# On the basal-plane product of resistivity and mean free path, basal-plane phonon-limited resistivity at 300 K and electron mean free path at 300 K of crystals of space group P-3m1

The table that follows gives calculated values of basal-plane product of resistivity and mean free path, basal-plane phonon-limited resistivity at 300 K and electron mean free path at 300 K for 6 crystals of space group P-3m1. All calculations were run in the unnamed code with r2SCAN.

```json
[
  {"crystal": "Sc2TiN3", "basal-plane product of resistivity and mean free path (×10⁻¹⁶ Ω m²)": 12.466, "basal-plane phonon-limited resistivity at 300 K (μΩ cm)": 20, "electron mean free path at 300 K (nm)": 6.85},
  {"crystal": "Ti3CN2", "basal-plane product of resistivity and mean free path (×10⁻¹⁶ Ω m²)": 7.780, "basal-plane phonon-limited resistivity at 300 K (μΩ cm)": 18, "electron mean free path at 300 K (nm)": 4.71},
  {"crystal": "Zr3CN2", "basal-plane product of resistivity and mean free path (×10⁻¹⁶ Ω m²)": 8.786, "basal-plane phonon-limited resistivity at 300 K (μΩ cm)": 16, "electron mean free path at 300 K (nm)": 6.02},
  {"crystal": "Sc2ZrN3", "basal-plane product of resistivity and mean free path (×10⁻¹⁶ Ω m²)": 13.721, "basal-plane phonon-limited resistivity at 300 K (μΩ cm)": 15, "electron mean free path at 300 K (nm)": 9.54},
  {"crystal": "Hf3CN2", "basal-plane product of resistivity and mean free path (×10⁻¹⁶ Ω m²)": 8.522, "basal-plane phonon-limited resistivity at 300 K (μΩ cm)": 14, "electron mean free path at 300 K (nm)": 6.52},
  {"crystal": "Sc2HfN3", "basal-plane product of resistivity and mean free path (×10⁻¹⁶ Ω m²)": 13.292, "basal-plane phonon-limited resistivity at 300 K (μΩ cm)": 12, "electron mean free path at 300 K (nm)": 11.75}
]
```

No crystal in the table exceeds Sc2ZrN3 in basal-plane product of resistivity and mean free path (13.721 ×10⁻¹⁶ Ω m²), and none falls below Ti3CN2 (7.780 ×10⁻¹⁶ Ω m²). Where the electron mean free path at 300 K is longer, the basal-plane product of resistivity and mean free path is usually larger too. The tendency is not without exceptions. Thus Hf3CN2 has a longer electron mean free path at 300 K than Zr3CN2 (6.52 nm against 6.02 nm), yet its basal-plane product of resistivity and mean free path is smaller: 8.522 ×10⁻¹⁶ Ω m² compared with 8.786 ×10⁻¹⁶ Ω m².